Calculations with r2SCAN in VASP gave the mean nearest-neighbour distance and band gap of 13 crystals that contain magnesium, which are listed in the table.

```
crystal	structure	mean nearest-neighbour distance (Å)	band gap (eV)
Mg3Al5	P2/m	2.89	0.00
Mg2CuAuF6	Fm-3m	2.10	0.00
BaLi4MgSi2	Pmm2	2.70	0.00
Mg3Cu3Bi4	P-43m	2.75	0.00
YMg2AsC	P4mm	2.33	0.00
MgZnSeS	P4/mmm	2.62	0.00
MgCu2Te2	P-4m2	2.69	0.18
CaMg2AsN	P4/mmm	2.35	0.40
LuMg2TaO6	P4/mmm	2.11	0.48
MgZn3Cd2S6	P31m	2.38	2.35
Cs2MgPbBr6	P4/mmm	2.98	2.47
Mg4CdS5	R3m	2.45	2.84
Mg2ZrHfTi2O10	Cm	1.96	3.48
```

In this set, the band gap did not follow the mean nearest-neighbour distance in any clear way.